# Table of lattice parameter a and formation energy for crystals of space group P3m1 that contain tellurium

We calculated the lattice parameter a and formation energy of 13 crystals of space group P3m1 that contain tellurium with rVV10, using VASP. The results are listed below.

| crystal | a (Å) | formation energy (eV/atom) |
|---|---|---|
| ReMo3Te4S4 | 3.37 | -0.389 |
| Re4Te5S3 | 3.41 | 0.074 |
| VWTe2S2 | 3.42 | -0.468 |
| W4Te5S3 | 3.45 | -0.248 |
| VMoTe3S | 3.52 | -0.340 |
| Mo2Te3Se | 3.54 | -0.256 |
| Hf3WTe4S4 | 3.59 | -0.733 |
| Ga4TeSeS2 | 3.84 | -0.537 |
| WSnTe4 | 3.92 | 0.162 |
| Zr2Te3Se | 3.92 | -0.830 |
| Sn2Te3Se | 4.20 | -0.055 |
| Sb2TeSe | 4.30 | -0.172 |
| Bi8TeSe3 | 4.35 | -0.142 |

The lattice parameter a ranges from 3.37 Å for ReMo3Te4S4 to 4.35 Å for Bi8TeSe3. Knowing the lattice parameter a of a crystal in this table tells little about its formation energy.